This table covers maximum gap near the Fermi level and substitution energy for 9 tin-doped crystals that contain phosphorus. The numbers come from calculations. They were run in VASP 6.6.1 with PBE.

```
crystal     crystal structure                                                                defect  max. gap near the Fermi level (eV)  substitution energy (eV)
Al2AsP                    R3m  Sn-doped, +1.2% biaxial strain in the (0001) plane, cell of 28 atoms                                0.93                      2.65
Al5As3P2                  R3m                                            Sn-doped, cell of 30 atoms                                0.60                      2.40
Al3GaSb2P2              P-4m2                                            Sn-doped, cell of 32 atoms                                0.59                      2.02
Al5InP6                    Cm                                            Sn-doped, cell of 24 atoms                                1.09                      1.97
AlCuGe2P4                 I-4                                            Sn-doped, cell of 32 atoms                                0.36                      1.86
Al7As5P2                  R3m                                            Sn-doped, cell of 42 atoms                                1.11                      1.80
AlGa3P4                  Amm2                                            Sn-doped, cell of 32 atoms                                1.26                      1.75
GaP                       R3m   Sn-doped, +1.6% biaxial strain in the (111) plane, cell of 32 atoms                                1.14                      1.74
Al3GaAsP3                Pmm2                                            Sn-doped, cell of 32 atoms                                1.41                      1.65
```

Among these crystals, Sn-doped Al3GaAsP3 has the largest maximum gap near the Fermi level. Sn-doped AlCuGe2P4 has the smallest one. The substitution energy tends to go against the maximum gap near the Fermi level. Crystals whose maximum gap near the Fermi level is larger mostly have a substitution energy that is lower. Sn-doped Al2AsP and Sn-doped AlCuGe2P4 break this trend. Sn-doped Al2AsP has the larger maximum gap near the Fermi level of the two, 0.93 eV against 0.36 eV. Yet its substitution energy is higher: 2.65 eV against 1.86 eV.